10 crystals that contain bismuth with their volume per atom and density, calculated with PBE in VASP. Mean atomic mass follows from the formula, not from the calculations.

| crystal | structure | volume per atom (Å³) | mean atomic mass (u) | density (g/cm³) |
|---|---|---|---|---|
| GaBiO4 | P4/mmm | 11.4 | 57.12 | 8.3 |
| AlBiO4 | P-43m | 13.6 | 49.99 | 6.1 |
| BiN | WC type | 17.2 | 111.49 | 10.8 |
| NbBiF | P4/mmm | 21.1 | 106.96 | 8.4 |
| Dy2BiP3 | P-6m2 | 22.6 | 104.48 | 7.7 |
| BiSbP2 | P6/mmm | 24.5 | 98.17 | 6.6 |
| BBi3 | Cu3Au type | 27.6 | 159.44 | 9.6 |
| Si2Bi2Se | P6mm | 28.0 | 110.62 | 6.6 |
| InBi3O | I4mm | 28.4 | 151.55 | 8.9 |
| BiSb4 | R-3m | 37.5 | 139.20 | 6.2 |

Where volume per atom is larger, mean atomic mass is mostly higher as well. For BiSbP2 the volume per atom is larger than for BiN (24.5 Å³, 17.2 Å³), but the mean atomic mass is lower (98.17 u, 111.49 u). Averaged over the 3 crystals that contain oxygen, volume per atom is 17.8 Å³. The remaining crystals average 25.5 Å³.